Calculations with PBE+U in Quantum ESPRESSO 7.5 give the mean nearest-neighbour distances of the 10 crystals that contain hafnium listed in the table below. One column stands apart: the mean atomic mass is fixed by the formula and is not a result of the calculations.

<table>
<tr><th>crystal</th><th>mean nearest-neighbour distance (Å)</th><th>mean atomic mass (u)</th></tr>
<tr><td>HfPbO3 (P4mm)</td><td>2.16</td><td>86.7</td></tr>
<tr><td>KLaHfTiO6 (F-43m)</td><td>2.16</td><td>50.0</td></tr>
<tr><td>HfO2 (I4_1/amd)</td><td>2.07</td><td>70.2</td></tr>
<tr><td>Hf2AgSbO6 (R3)</td><td>2.06</td><td>68.3</td></tr>
<tr><td>HfTiO4 (I-4m2)</td><td>2.01</td><td>48.4</td></tr>
<tr><td>HfGeO4 (Cmmm)</td><td>1.96</td><td>52.5</td></tr>
<tr><td>Hf2TiGeO8 (P2)</td><td>1.95</td><td>50.5</td></tr>
<tr><td>HfGeO4 (P2/c)</td><td>1.93</td><td>52.5</td></tr>
<tr><td>HfSiO4 (Cmmm)</td><td>1.86</td><td>45.1</td></tr>
<tr><td>HfTiSi2O8 (I-4m2)</td><td>1.71</td><td>34.2</td></tr>
</table>

A higher mean atomic mass mostly goes together with a larger mean nearest-neighbour distance in this table, although some crystals depart from this. HfGeO4 (P2/c) is an exception: its mean atomic mass is higher than that of HfTiO4 (52.5 u against 48.4 u), yet its mean nearest-neighbour distance is smaller, 1.93 Å against 2.01 Å. Whether all of these crystals can be made is not something a calculation of this kind can show, and some are known only on paper.